**Calculated mean nearest-neighbour distance and band gap of crystals of space group C2 that contain oxygen**

Please find below the mean nearest-neighbour distance and band gap of 9 crystals of space group C2 that contain oxygen, which I calculated with PBEsol in Quantum ESPRESSO 7.5.

```
crystal      mean nearest-neighbour distance (Å)  band gap (eV)
KInH2O2                                   1.4822          0.197
ScHf2AlO7                                 1.8935          4.011
Ti2SnO6                                   1.8184          3.646
Ti4GeSnO12                                1.7931          3.569
ZrTiO4                                    1.9292          2.578
V2MnNiO7                                  1.7736          0.000
NbVAg6O8                                  1.9345          0.890
Li7Mn4CoO12                               1.9419          0.000
SiGeSn2O8                                 1.7394          2.654
```

Of the crystals in the table, 3 contain tin. Their mean band gap is 3.290 eV, while that of the others is 1.279 eV. I see no clear relation between the band gap and the mean nearest-neighbour distance in this table.

The band gaps given here come from PBEsol, which usually yields values smaller than measured ones. The calculations do not establish that all of these crystals can be made. Some of them have so far been described only on paper.